The following values of mean nearest-neighbour distance, minimum direct gap and density were calculated for 13 crystals that contain gallium with LDA, using SIESTA.

\begin{tabular}{lrrrr}
\hline
crystal & structure & mean nearest-neighbour distance (Å) & minimum direct gap (eV) & density (g/cm³) \\
\hline
YSc2GaN4 & C2/m & 2.20 & 1.034 & 5.5 \\
Al2GaSb3 & Imm2 & 2.64 & 0.998 & 4.7 \\
GaCu2BiO4 & P-3m1 & 1.90 & 1.401 & 7.3 \\
GaIn2N3 & P-3m1 & 2.23 & 0.835 & 8.3 \\
AlGa2Sb3 & Imm2 & 2.64 & 0.508 & 5.2 \\
AlGaInP3 & Imm2 & 2.39 & 1.489 & 3.9 \\
Ga2In2AsP3 & R3m & 2.44 & 0.252 & 4.8 \\
ScGaInN3 & P3m1 & 2.19 & 1.829 & 6.9 \\
Ga3AsP2 & I-4m2 & 2.37 & 1.351 & 4.6 \\
Al3Ga2InAs6 & Pm & 2.45 & 0.945 & 4.7 \\
Sc2GaInO6 & R3 & 2.00 & 3.388 & 5.5 \\
GaInO3 & R32 & 2.02 & 1.871 & 7.0 \\
LiGaO2 & Pna2\_1 & 1.87 & 3.349 & 4.3 \\
\hline
\end{tabular}

As a rule, though with exceptions, the crystals with a larger mean nearest-neighbour distance have a smaller minimum direct gap. The tendency does not hold for AlGaInP3 and YSc2GaN4. Although AlGaInP3 has the larger mean nearest-neighbour distance, 2.39 Å compared with 2.20 Å, its minimum direct gap of 1.489 eV is larger than the 1.034 eV of YSc2GaN4. Al2GaSb3 and Ga2In2AsP3 form a further exception: Al2GaSb3 has the larger mean nearest-neighbour distance (2.64 Å against 2.44 Å), yet its minimum direct gap is larger than that of Ga2In2AsP3 (0.998 eV against 0.252 eV). Sc2GaInO6 and GaInO3 match closely in mean nearest-neighbour distance (2.00 Å, 2.02 Å) but not in minimum direct gap (3.388 eV, 1.871 eV).